## Calculated electron affinity and ionisation energy of films that contain oxygen

I calculated the electron affinity and ionisation energy of 17 films that contain oxygen with HSE06@PBE, using GPAW, and the values are collected below. I used structures that had been relaxed beforehand with PBEsol.

| crystal | crystal structure | film | electron affinity (eV) | ionisation energy (eV) |
|---|---|---|---|---|
| CsRbO2(100) | Imm2 | 8.4 Å | 0.81 | 3.21 |
| La2O3(11-20) | P-3m1 | 3.9 Å | 1.06 | 5.12 |
| LaYO3(11-20) | P3m1 | 7.6 Å | 1.07 | 5.34 |
| Y2O3(11-20) | P-3m1 | 3.6 Å | 1.51 | 5.75 |
| HfO2(001) | rutile | 8.0 Å | 1.66 | 6.44 |
| MgO2(11-20) | R-3m | 6.3 Å | 1.74 | 6.16 |
| ZrHfO4(001) | P2/c | 10.6 Å | 1.83 | 7.14 |
| KIO3(010) | P2_1/m | 6.4 Å | 2.30 | 7.69 |
| AlHO2(001) | Pa-3 | 7.1 Å | 2.40 | 8.18 |
| TeO2(001) | – | 9 Å, Te at the surface | 2.49 | 6.17 |
| HfSO(001) | P2_13 | 5.6 Å | 2.62 | 6.38 |
| RbTlO(100) | P4/nmm | 10.2 Å | 2.84 | 3.89 |
| TaAlO4(010) | C2/c | 15.0 Å | 3.18 | 8.22 |
| MgZnO2(010) | Cm | 4.9 Å | 3.18 | 7.05 |
| SiO2(100) | rutile | 14.7 Å | 3.26 | 9.94 |
| MgZn2CdO4(010) | Cm | 6.7 Å | 4.12 | 7.13 |
| AlGaO3(11-20) | R3c | 7.3 Å | 4.42 | 8.38 |

As a tendency, I see a larger electron affinity in the crystals whose ionisation energy is higher. One exception is HfO2(001): its ionisation energy is higher than that of RbTlO(100) (6.44 eV against 3.89 eV), yet its electron affinity is smaller (1.66 eV against 2.84 eV). The mean ionisation energy is 8.26 eV for the 3 crystals that contain aluminium and 6.24 eV for the remaining ones.